The table below lists the maximum gap near the Fermi level and maximum atomic spin moment of 13 point defects in crystals that contain titanium, all calculated with LDA in CP2K. These calculations start from structures that had already been relaxed with PBEsol.

| crystal | crystal structure | defect | max. gap near the Fermi level (eV) | max. spin moment of an atom (μB) |
|---|---|---|---|---|
| TiSiO4 | P2 | Cl-doped, cell of 36 atoms | 3.308 | 0.5 |
| La2Ti2O7 | Cmc2_1 | In-doped, cell of 44 atoms | 2.453 | 0.5 |
| Mg2TiGeO6 | R3 | Mg-on-Ge antisite, cell of 40 atoms | 3.194 | 0.3 |
| Mg4ZrTiO8 | C2/m | Mg vacancy (6-fold site), cell of 27 atoms | 2.058 | 0.6 |
| ZrTi2Pb3O9 | Pmm2 | Ag-doped, cell of 30 atoms | 1.279 | 0.3 |
| TiO2 | I4_1/amd | K-doped, cell of 30 atoms | 1.715 | 0.7 |
| MgTiO3 | R-3 | Ti-on-Mg antisite, cell of 40 atoms | 3.125 | 0.8 |
| PbTiO3 | P4mm | 25% Bi | 1.673 | 0.2 |
| TiMnO3 | R3c | Bi-doped, cell of 40 atoms | 0.580 | 4.5 |
| TiGeO3 | – | 16.7% Sb, sheet | 1.582 | 0.1 |
| KNaTiO3 | C2/c | Na vacancy, cell of 35 atoms | 3.588 | 0.2 |
| Ti3Zn2O8 | R-3m | Zn-on-Ti antisite, cell of 26 atoms | 1.387 | 0.4 |
| TiP2O7 | Pa-3 | Ge-doped, cell of 40 atoms | 2.703 | 0.1 |

The Na vacancy in KNaTiO3 shows the largest maximum gap near the Fermi level in this set, 3.588 eV, and Bi-doped TiMnO3 the smallest, 0.580 eV. The maximum gap near the Fermi level does not follow the maximum atomic spin moment in any recognisable pattern across this set.